**Crystals that contain strontium: band gaps**

We calculated the band gaps of 16 crystals that contain strontium with LAK, using VASP. The table collects the results. The crystal structures were relaxed beforehand with PBEsol, a different method from the one used here. Unlike the other columns, the mean atomic mass is taken from the formula alone.

| crystal | band gap (eV) | mean atomic mass (u) |
|---|---|---|
| Sr2IrO4 (I4/mmm) | 0.0 | 62 |
| SrZrO3 (P4/mbm) | 4.0 | 45 |
| BaSrTiSnO6 (F-43m) | 3.7 | 49 |
| SrZr2SnO6 (P4/mmm) | 3.5 | 48 |
| KSrHfBiO6 (F-43m) | 2.1 | 61 |
| Sr6SeCN2 (P4/mmm) | 0.5 | 64 |
| Ba2SrTi3O9 (Cmmm) | 2.4 | 43 |
| Sr4SO3 (Pm-3m) | 3.2 | 54 |
| SrF2 (fluorite) | 7.4 | 42 |
| Sr2Zn4InTl (R-3m) | 0.0 | 94 |
| SrHfTiSnO6 (F-43m) | 2.9 | 53 |
| SrCaIr3O8 (R3m) | 0.0 | 64 |
| BaSrTi2O6 (Fm-3m) | 2.4 | 42 |
| SrZrAl2O6 (R32) | 4.1 | 33 |
| Sr2RuSnO6 (P4/mbm) | 0.0 | 49 |
| SrHfZnCd3Sb4 (Pm) | 0.0 | 116 |

Crystals with a higher mean atomic mass mostly have a smaller band gap. Compare BaSrTiSnO6 and BaSrTi2O6. The mean atomic mass of BaSrTiSnO6 is higher, 49 u against 42 u, but its band gap is larger: 3.7 eV against 2.4 eV.